**Crystals of space group Cm: calculated mean nearest-neighbour distance and formation energy**

Here we look at 10 crystals of space group Cm. Their mean nearest-neighbour distance and formation energy, as listed below, are results of calculations with MACE-MPA-0, performed in MACE 0.3.16.

```
crystal      mean nearest-neighbour distance (Å)  formation energy (eV/atom)
Ga4Sb3As                                  2.5905                     -0.1894
AlGa3Sb3As                                2.5877                     -0.2008
Pb2Sb2Te3S2                               2.8199                     -0.2429
B4C                                       1.6197                     -0.0738
ReWP4                                     2.2475                     -0.3403
Co2CuAg                                   2.4959                      0.3034
Si10GeSn                                  2.3825                      0.0522
In3SbAsP                                  2.6417                     -0.1851
MnFe5Ge2Sn2                               2.5461                     -0.0172
ZnBe3TeSe2S                               2.2624                     -0.6587
```

Knowing the formation energy of a crystal in this table does not allow a reliable guess at its mean nearest-neighbour distance. Whether all of these crystals can be made is a question that calculations of this kind do not answer. Some of them exist only on paper.